This page gathers volume per atom and density for 14 crystals of space group P6_3/mmc that contain nitrogen. None of these numbers are measured. They come from PBE calculations run in the unnamed code. The mean atomic mass column is not computed by the method. It is fixed by the formula of each crystal.

```
crystal  mean atomic mass (u)  volume per atom (Å³)  density (g/cm³)
Co2IrN3                  58.7                   9.1             10.7
Al2InN3                  35.1                  10.0              5.9
TaN                      97.5                  10.8             15.0
Zr2AlN3                  41.9                  11.2              6.2
HfN                      96.2                  11.8             13.6
Mo3N                     75.5                  13.7              9.2
Mg3TiN3                  23.3                  13.8              2.8
Ta3N                    139.2                  15.5             14.9
Hf3N                    137.4                  17.6             13.0
Sc2BN                    28.7                  17.7              2.7
GdN                      85.6                  18.1              7.9
ZnSn2N                   79.2                  20.0              6.6
CaZrN                    48.4                  21.4              3.8
Ca2Sn2N                  66.3                  23.9              4.6
```

If you compare pairs of crystals, the one with the higher density mostly also has the higher mean atomic mass. Not every pair follows this. For Co2IrN3 the density is 10.7 g/cm³ and the mean atomic mass is 58.7 u. For ZnSn2N they are 6.6 g/cm³ and 79.2 u. So the higher density here comes with the lower mean atomic mass. ZnSn2N is less dense than Co2IrN3 even though its atoms are heavier. The reason is that they take up more room: 20.0 Å³ per atom against 9.1 Å³. We see the same kind of exception with Al2InN3 and CaZrN. With 5.9 g/cm³, Al2InN3 has a higher density than CaZrN at 3.8 g/cm³, but Al2InN3 has a mean atomic mass of 35.1 u, which is lower than the 48.4 u found for CaZrN. The heavier atoms of CaZrN would by themselves make it denser than Al2InN3. It is less dense all the same, because each atom takes up more room, 21.4 Å³ compared with 10.0 Å³. TaN comes out on top in density, at 15.0 g/cm³, while Sc2BN sits at the bottom with 2.7 g/cm³.